### Calculated distance to the site's neighbours and change in volume per atom of selenium-doped crystals that contain sulfur

So far I have finished 9 selenium-doped crystals that contain sulfur. The table shows their distance to the site's neighbours and change in volume per atom, all calculated with SevenNet-l3i5 in SevenNet 0.13.0.

```json
[
  {"crystal": "MnS", "crystal structure": "R-3m", "defect": "Se-doped, cell of 28 atoms", "mean distance to neighbours (Å)": 2.670, "change in volume (%)": 1.544},
  {"crystal": "CuAsS", "crystal structure": "Pnma", "defect": "Se-doped, cell of 24 atoms", "mean distance to neighbours (Å)": 2.428, "change in volume (%)": 1.409},
  {"crystal": "CuInS2", "crystal structure": "I-42d", "defect": "Se-doped, cell of 32 atoms", "mean distance to neighbours (Å)": 2.546, "change in volume (%)": 0.986},
  {"crystal": "LaCuSO", "crystal structure": "P4/nmm", "defect": "Se-doped, cell of 32 atoms", "mean distance to neighbours (Å)": 2.538, "change in volume (%)": 0.966},
  {"crystal": "MgIn2S4", "crystal structure": "I4_1/amd", "defect": "Se-doped, cell of 28 atoms", "mean distance to neighbours (Å)": 2.705, "change in volume (%)": 0.941},
  {"crystal": "ZnS", "crystal structure": "wurtzite", "defect": "Se-doped, cell of 36 atoms", "mean distance to neighbours (Å)": 2.457, "change in volume (%)": 0.928},
  {"crystal": "ZrSiS", "crystal structure": "Cmme", "defect": "Se-doped, +1.6% biaxial strain in the (110) plane, cell of 24 atoms", "mean distance to neighbours (Å)": 2.765, "change in volume (%)": 0.591},
  {"crystal": "Cu3TeS3Cl", "crystal structure": "R3m", "defect": "Se-doped, +0.8% biaxial strain in the (0001) plane, cell of 32 atoms", "mean distance to neighbours (Å)": 2.395, "change in volume (%)": -0.250},
  {"crystal": "Cd5Te4S", "crystal structure": "R3m", "defect": "Se-doped, cell of 30 atoms", "mean distance to neighbours (Å)": 2.708, "change in volume (%)": -1.265}
]
```

Of the crystals in the table, Se-doped MnS has the largest change in volume per atom (1.544 %) and Se-doped Cd5Te4S the smallest change in volume per atom (-1.265 %). In this table, the distance to the site's neighbours and the change in volume per atom show no clear connection.